The lattice parameter a and lattice parameter b reported here for 8 crystals of space group P1 that contain nitrogen are calculated values. They were obtained with VASP 6.6.1, using r2SCAN. The mean atomic mass is not a calculated quantity. It follows directly from the chemical formula.

| crystal | a (Å) | b (Å) | mean atomic mass (u) |
|---|---|---|---|
| Ta4Nb2CN2 | 4.934 | 5.33 | 105.52 |
| YAlIn2N4 | 5.951 | 5.97 | 50.19 |
| Al3Ga5P4N4 | 6.037 | 7.01 | 38.09 |
| Sc3Al2InN6 | 5.377 | 6.92 | 32.31 |
| ScAl6Ga4InN12 | 6.060 | 6.06 | 32.03 |
| Al5Ga3N8 | 5.067 | 5.43 | 28.51 |
| Si3GeN4O2 | 4.919 | 5.28 | 24.49 |
| Mg5ZnAl4N8 | 5.490 | 6.26 | 22.60 |

In general, a larger lattice parameter a is accompanied by a larger lattice parameter b. One deviation from the trend is found when YAlIn2N4 is compared with Sc3Al2InN6: with a larger lattice parameter a (5.951 Å against 5.377 Å), YAlIn2N4 nevertheless has a lattice parameter b that is smaller (5.97 Å against 6.92 Å).